Volume per atom, c-axis Drude plasma energy and formation energy of crystals that contain magnesium

For 8 crystals that contain magnesium, the volume per atom, c-axis Drude plasma energy and formation energy were computed at the PBE level with VASP 6.6.1. The table gives the results.

| crystal | structure | volume per atom (Å³) | c-axis Drude plasma energy (eV) | formation energy (eV/atom) |
|---|---|---|---|---|
| Li5Mg | P-62m | 20.15 | 6.27 | -0.0257 |
| Li2Mg | I4/mmm | 20.01 | 6.61 | -0.0460 |
| MgCd2Ag3 | P-3m1 | 19.09 | 7.85 | -0.1315 |
| MgB2 | P6/mmm | 9.60 | 6.80 | -0.1352 |
| Mg2CdAg3 | P-3m1 | 18.75 | 7.60 | -0.2001 |
| Li2MgAg3 | P-3m1 | 16.96 | 7.13 | -0.2347 |
| LiMg2Ag3 | P-3m1 | 17.80 | 7.76 | -0.2466 |
| MgAg | CsCl type | 18.53 | 8.35 | -0.2540 |

As the formation energy grows, the c-axis Drude plasma energy tends to fall, though not in every case. MgCd2Ag3 and Li2MgAg3 go against this tendency. MgCd2Ag3 has the higher formation energy (-0.1315 eV/atom against -0.2347 eV/atom), yet its c-axis Drude plasma energy, 7.85 eV, is higher than that of Li2MgAg3, 7.13 eV. The 5 crystals that contain silver have a mean c-axis Drude plasma energy of 7.74 eV, the others one of 6.56 eV.